The table lists the gap between filled and empty levels and maximum atomic spin moment of 6 point defects in crystals that contain cadmium, calculated with mBJ in VASP. The structures had been relaxed beforehand with PBEsol.

```
crystal   crystal structure                                                                 defect  gap between filled and empty levels (eV)  max. spin moment of an atom (μB)
MgCdTe2                 R3m  Ga-doped, +0.75% biaxial strain in the (0001) plane, cell of 28 atoms                                       0.1                             0.252
MgCd2S3                P3m1                                             As-doped, cell of 24 atoms                                       0.0                             0.388
Ga2CdO4              spinel                                                                12.5% N                                       1.3                             0.532
ZnCd5Se6                 R3                                             Bi-doped, cell of 24 atoms                                       0.3                             0.380
Y2CdSe4            I4_1/amd                                             As-doped, cell of 28 atoms                                       0.4                             0.366
CdZnS2                 P3m1                                             Bi-doped, cell of 36 atoms                                       0.0                             0.492
```

Across the table, the maximum atomic spin moment gave no clear indication of the gap between filled and empty levels.